**Table of mean nearest-neighbour distance and density for crystals that contain tellurium**

This table holds calculated mean nearest-neighbour distance and density for 7 crystals that contain tellurium. I ran the calculations in GPAW at the PBEsol level. I did not calculate the mean atomic mass. It follows directly from the formula of each crystal.

\begin{tabular}{lrrrr}
\hline
crystal & structure & mean nearest-neighbour distance (Å) & density (g/cm³) & mean atomic mass (u) \\
\hline
HgTe & NiAs type & 3.0223 & 9.899 & 164.1 \\
Bi2Te3 & C2/c & 2.9899 & 8.044 & 160.2 \\
Ge6Te2Se3S & C2/m & 2.7617 & 5.929 & 80.0 \\
ZnCu2SiTe4 & Aem2 & 2.5297 & 5.811 & 91.4 \\
Cd4Te2SeS & P3m1 & 2.6519 & 5.658 & 102.0 \\
Zn4TeSe2S & Pmm2 & 2.4302 & 5.278 & 72.4 \\
Na6TeC & Pmmm & 2.6394 & 1.832 & 34.7 \\
\hline
\end{tabular}

Crystals with a higher density mostly have a larger mean nearest-neighbour distance as well. I note ZnCu2SiTe4 and Cd4Te2SeS as one departure from the rule. The density of ZnCu2SiTe4 (5.811 g/cm³) is higher than that of Cd4Te2SeS (5.658 g/cm³), and still its mean nearest-neighbour distance, 2.5297 Å, is smaller than 2.6519 Å. The mean nearest-neighbour distance of HgTe, 3.0223 Å, is the largest in the table, and that of Zn4TeSe2S, 2.4302 Å, is the smallest.